The table lists band gap and volume per atom for 13 crystals of three elements. All values were calculated at the AM05 level with SIESTA.

| crystal | band gap (eV) | volume per atom (Å³) |
|---|---|---|
| Cs3LiBr4 (Pm-3m) | 3.7 | 44.23 |
| In4Ni3Ag (Im-3m) | 0.0 | 16.22 |
| Hf5P5O2 (C2/m) | 0.0 | 16.08 |
| Cr2MoO9 (P4/mmm) | 0.0 | 12.31 |
| LuAuGe (P6_3mc) | 0.0 | 19.57 |
| Li2Se3C (P6_3/mcm) | 0.0 | 19.06 |
| Hf2In2O7 (C2/m) | 2.6 | 15.17 |
| LiWO2 (R-3m) | 0.0 | 8.99 |
| NiBiSe (P2_13) | 0.0 | 19.82 |
| Al2CuAg2 (Immm) | 0.0 | 15.25 |
| Sr2MoO4 (I4/mmm) | 0.0 | 13.93 |
| Ta3NbN4 (C2) | 0.4 | 10.64 |
| GaIn10Pb (C2) | 0.0 | 26.00 |

The table shows no clear link between volume per atom and band gap. Among the entries, 5 contain oxygen. Their volume per atom averages 13.30 Å³, while the other crystals average 21.35 Å³. Of all entries, Cs3LiBr4 has the largest volume per atom, 44.23 Å³. LiWO2 has the smallest one, 8.99 Å³. Hf2In2O7 has a volume per atom of 15.17 Å³ and Al2CuAg2 one of 15.25 Å³. Their band gap values, 2.6 eV and 0.0 eV, lie well apart.